The table below gives Grüneisen parameter, volume per atom and shear modulus for 9 crystals of space group P-62m, calculated with PET-OMAD-S using UPET.

| crystal | Grüneisen parameter at 300 K | volume per atom (Å³) | shear modulus (GPa) |
|---|---|---|---|
| Mg5Cd | 1.69 | 21.548 | 19.55 |
| NaCaP | 1.61 | 22.177 | 30.14 |
| NaLi5 | 0.63 | 22.928 | 3.79 |
| NaMg5 | 1.33 | 23.728 | 16.10 |
| NaSrP | 1.35 | 24.737 | 28.36 |
| SrP | 1.33 | 27.453 | 27.43 |
| BaNaP | 1.11 | 27.682 | 18.60 |
| SrAs | 1.43 | 29.895 | 22.62 |
| Na5Mg | 1.17 | 32.968 | 4.01 |

As a rule, the Grüneisen parameter is larger where the shear modulus is higher. This is a tendency, not a strict law. NaSrP and Mg5Cd are an example where the tendency fails: the shear modulus of NaSrP is higher (28.36 GPa against 19.55 GPa), and still its Grüneisen parameter, 1.35, is smaller than the 1.69 found for Mg5Cd. The mean shear modulus is 26.13 GPa among the 4 crystals that contain phosphorus and 13.21 GPa among the others.